This entry collects 10 films that contain selenium. For each one, the minimum direct gap, electron affinity and ionisation energy were calculated with rSCAN, and the runs were done in VASP 6.6.1. Be aware that the structures were not relaxed with the same method. The relaxation was done earlier with PBEsol.

```
crystal             crystal structure    film  minimum direct gap (eV)  electron affinity (eV)  ionisation energy (eV)
ZrSe2(100)                     Pca2_1   6.7 Å                     1.09                   3.337                   4.341
CdSe(10-10)                  wurtzite   3.7 Å                     2.10                   3.730                   5.828
HgPb3Te3Se(010)                  Amm2  12.1 Å                     1.22                   3.779                   4.922
Sn2PbTe2Se(11-20)                P3m1   8.8 Å                     0.91                   3.920                   4.712
GeSnSb2Te3Se2(010)                 Cm  11.8 Å                     0.69                   3.973                   4.658
Ge2SnSe3(11-20)                  P3m1   8.0 Å                     0.96                   4.067                   4.949
ZnCd3Se4(010)                      Cm   8.4 Å                     2.09                   4.069                   6.161
Sb4Te3Se3(010)                   C2/m   8.3 Å                     1.10                   4.071                   5.101
BiSbSe3(010)                       Cc   7.5 Å                     1.42                   4.108                   5.361
ZnHgSeS(11-20)                   P3m1   6.1 Å                     1.87                   4.254                   6.127
```

As a rough rule in this set, the higher the ionisation energy, the larger the minimum direct gap, with some pairs breaking the pattern. A case that breaks the pattern is Sn2PbTe2Se(11-20). Its ionisation energy of 4.712 eV is higher than the 4.341 eV of ZrSe2(100), and yet its minimum direct gap, at 0.91 eV, is smaller than the 1.09 eV of ZrSe2(100). At 2.10 eV, CdSe(10-10) tops the table in minimum direct gap, while GeSnSb2Te3Se2(010) sits at the bottom with 0.69 eV.